## A data brief on crystals of space group P2 that contain oxygen: lattice parameter a and Young's modulus

We calculated the lattice parameter a and Young's modulus of 14 crystals of space group P2 that contain oxygen with SevenNet-l3i5, using SevenNet. The results are summarized in the table. The mean atomic mass in the table follows from the chemical formula alone. These results say nothing about whether each crystal can actually be made. Some are known only from calculations.

| crystal | a (Å) | mean atomic mass (u) | Young's modulus (GPa) |
|---|---|---|---|
| Y2TaNbO8 | 5.161 | 48 | 160.49 |
| Li6BiAsO8 | 5.159 | 28 | 121.32 |
| LuScTa2O8 | 4.922 | 59 | 168.52 |
| HfGe2SnO8 | 4.616 | 48 | 228.46 |
| Hf2TiRuO8 | 4.740 | 53 | 165.55 |
| SnSiO4 | 5.844 | 35 | 41.94 |
| NdYTa2O8 | 5.221 | 60 | 163.19 |
| SiGeSnPbO8 | 4.537 | 46 | 194.78 |
| CrCo2WO8 | 4.455 | 40 | 198.72 |
| Sc2TaNbO8 | 4.852 | 41 | 170.39 |
| LuTa2AlO8 | 4.767 | 58 | 177.80 |
| LaYNb2O8 | 5.244 | 45 | 142.92 |
| LaYTaNbO8 | 5.246 | 52 | 148.77 |
| Si3SnO8 | 4.307 | 28 | 341.71 |

In most cases, a crystal whose lattice parameter a is larger has a lower Young's modulus. The trend does not hold for NdYTa2O8 and Li6BiAsO8. Although NdYTa2O8 has a larger lattice parameter a (5.221 Å versus 5.159 Å), its Young's modulus is higher, at 163.19 GPa compared with 121.32 GPa.

Sc2TaNbO8 and Hf2TiRuO8 also run against the tendency: Sc2TaNbO8 has the larger lattice parameter a (4.852 Å against 4.740 Å), yet its Young's modulus is higher (170.39 GPa against 165.55 GPa). Of all entries, SnSiO4 shows the lowest Young's modulus, 41.94 GPa, while Si3SnO8 shows the highest, 341.71 GPa.